### Calculated defect formation energy and density of states near the Fermi level of point defects in crystals that contain titanium

The following table gives calculated defect formation energy and density of states near the Fermi level for 15 point defects in crystals that contain titanium. The calculations used PBEsol as implemented in VASP.

| crystal | crystal structure | defect | defect formation energy (eV) | DOS within 0.4 eV of the Fermi level (states/eV per atom) |
|---|---|---|---|---|
| Ti3Sn | Cu3Au type | Sn vacancy, cell of 31 atoms | 3.57 | 1.394 |
| Ti2NiMo | Heusler | Ti-on-Mo antisite, cell of 32 atoms | 0.89 | 0.788 |
| ZrTi3Mo4Si8 | C2 | Ti-on-Mo antisite (next to 6 Si), cell of 32 atoms | -0.42 | 0.642 |
| Ti5Ge3N | P6_3/mcm | N-on-Ge antisite, cell of 36 atoms | 1.13 | 0.602 |
| Ti4Si3Ge | P2/m | Ge-on-Si antisite (site 3 of 3), cell of 32 atoms | 0.20 | 0.581 |
| TiVCN | P4/mmm | N-on-C antisite, cell of 32 atoms | -1.59 | 0.497 |
| TiPdSi2 | Pmn2_1 | Pd-on-Ti antisite, cell of 32 atoms | 1.27 | 0.427 |
| HfTiSi4 | F222 | Si vacancy (10-fold site), cell of 35 atoms | 2.73 | 0.417 |
| TiMoN2 | C2/m | N vacancy (next to 2 Mo and 4 Ti), cell of 31 atoms | 3.42 | 0.411 |
| ZrHfTi2N4 | Pmmm | N vacancy (next to 2 Hf and 4 Ti), cell of 31 atoms | 3.01 | 0.392 |
| Ti4NbN5 | C2/m | Ti vacancy (site 1 of 2), cell of 29 atoms | 3.26 | 0.371 |
| Ti4CN3 | Cmmm | O interstitial, cell of 33 atoms | 2.08 | 0.331 |
| Ti3CN2 | P-3m1 | Ti vacancy (site 1 of 3), cell of 47 atoms | 4.07 | 0.298 |
| Hf4TiN5 | C2/m | Hf vacancy (site 2 of 2), cell of 29 atoms | 2.49 | 0.256 |
| LiTi2O4 | spinel | O interstitial, cell of 29 atoms | -0.44 | 0.227 |

Across the table, the density of states near the Fermi level and the defect formation energy vary without a recognizable connection. The defect formation energy is highest for the Ti vacancy in Ti3CN2, with 4.07 eV, and lowest for the N-on-C antisite in TiVCN, with -1.59 eV. Defect energies are stated for neutral defects, with atoms exchanged against the pure elements.